**A comparison of formation energy, mean nearest-neighbour distance and density across crystals of space group Imma**

Calculations with PBEsol, performed in GPAW, provide the formation energy, mean nearest-neighbour distance and density of the 7 crystals of space group Imma gathered in the following table.

```
crystal   formation energy (eV/atom)  mean nearest-neighbour distance (Å)  density (g/cm³)
AuPd                           -0.06                                 2.82           15.844
PdReS4                         -0.25                                 2.37            6.092
InCu                            0.08                                 2.61            8.661
RuW                             0.10                                 2.73           16.244
LiVGaS4                        -0.85                                 2.36            3.377
LiTaGaS4                       -0.95                                 2.40            4.781
WSnSe4                         -0.30                                 2.56            6.737
```

In most cases, a crystal with a higher density than another also has a higher formation energy. Among the departures from this tendency is AuPd. Its density of 15.844 g/cm³ exceeds the 8.661 g/cm³ of InCu, whereas its formation energy (-0.06 eV/atom) is lower than the 0.08 eV/atom found for InCu. The 3 crystals that contain sulfur have a mean formation energy of -0.68 eV/atom, compared with -0.04 eV/atom for the rest.